## Ionisation energy and effective electron mass for single layers

For 6 single layers, ionisation energy and effective electron mass were calculated with optB88-vdW, using CP2K. Before these calculations, each structure was relaxed with r2SCAN+D3(BJ).

```
crystal,ionisation energy (eV),electron mass (mₑ)
ZrHfSn2S8,7.0,0.74
HfS2,6.8,0.45
InSe,6.2,0.18
ZrHf2Te2S4,5.8,0.44
WMoSe2S2,5.7,0.44
Sb2S2O,5.5,0.56
```

The ionisation energy does not follow the effective electron mass in any clear way here. ZrHfSn2S8 has the largest effective electron mass in the table, 0.74 mₑ, and InSe the smallest, 0.18 mₑ.